The table lists mean nearest-neighbour distance, density and elastic constant C11 for 10 crystals of space group P6_3/mmc. All values were calculated with SevenNet-0 in SevenNet.

| crystal | mean nearest-neighbour distance (Å) | density (g/cm³) | C11 (GPa) |
|---|---|---|---|
| ZrW3C2 | 2.297 | 13.24 | 235 |
| GaInS3 | 2.478 | 4.26 | 89 |
| Zr2GaC | 2.483 | 6.30 | 172 |
| Zr2AlC | 2.495 | 5.23 | 170 |
| MnNi2Sb | 2.528 | 8.28 | 150 |
| Zr2InC | 2.532 | 6.91 | 172 |
| Zr2TlC | 2.543 | 8.74 | 163 |
| Zn3Pt2 | 2.589 | 11.09 | 91 |
| Na2S | 2.848 | 2.08 | 53 |
| Na2Se | 2.982 | 2.95 | 38 |

Sort the rows by elastic constant C11, and the mean nearest-neighbour distance mostly falls. Zr2InC and GaInS3 go against this. Zr2InC has the higher elastic constant C11 (172 GPa against 89 GPa) but the larger mean nearest-neighbour distance (2.532 Å against 2.478 Å). The crystals that contain zirconium, 5 of them, have a mean elastic constant C11 of 182 GPa. For those that do not, it is 84 GPa. Going down a group gives Zr2AlC 170 GPa, Zr2GaC 172 GPa, Zr2InC 172 GPa, Zr2TlC 163 GPa. The elastic constant C11 does not keep to one direction. The elastic constant C11 of ZrW3C2 is the highest here, at 235 GPa. That of Na2Se is the lowest, at 38 GPa.